## Films that contain fluorine, computed surface energy and mean nearest-neighbour distance

9 films that contain fluorine are listed below with their surface energy and mean nearest-neighbour distance. All values were calculated with PET-MAD-S 1.6 in UPET.

| crystal | crystal structure | film | surface energy (J/m²) | mean nearest-neighbour distance (Å) |
|---|---|---|---|---|
| CaHgI2F2(11-20) | R-3m | 5.9 Å | 0.149 | 2.416 |
| Na3Cu2F5(110) | I4/mmm | 4.8 Å | 0.277 | 2.051 |
| Pb2PF(11-20) | R-3m | 4.2 Å | 0.290 | 2.452 |
| Cs4RbF5(010) | C2/m | 8.5 Å | 0.311 | 2.790 |
| PbF2(111) | fluorite | 3.5 Å | 0.395 | 2.547 |
| Sr2ClF3(11-20) | R3m | 6.3 Å | 0.582 | 2.431 |
| BaSrF4(100) | Pmn2_1 | 6.0 Å | 0.643 | 2.413 |
| BaCdAsF(100) | P4/nmm | 8.8 Å | 0.681 | 2.611 |
| Li4NF(001) | I4_1/a | 9.8 Å | 0.751 | 1.904 |

In this set, the surface energy is no guide to the mean nearest-neighbour distance. Of all entries, Li4NF(001) shows the highest surface energy (0.751 J/m²) and CaHgI2F2(11-20) the lowest surface energy (0.149 J/m²).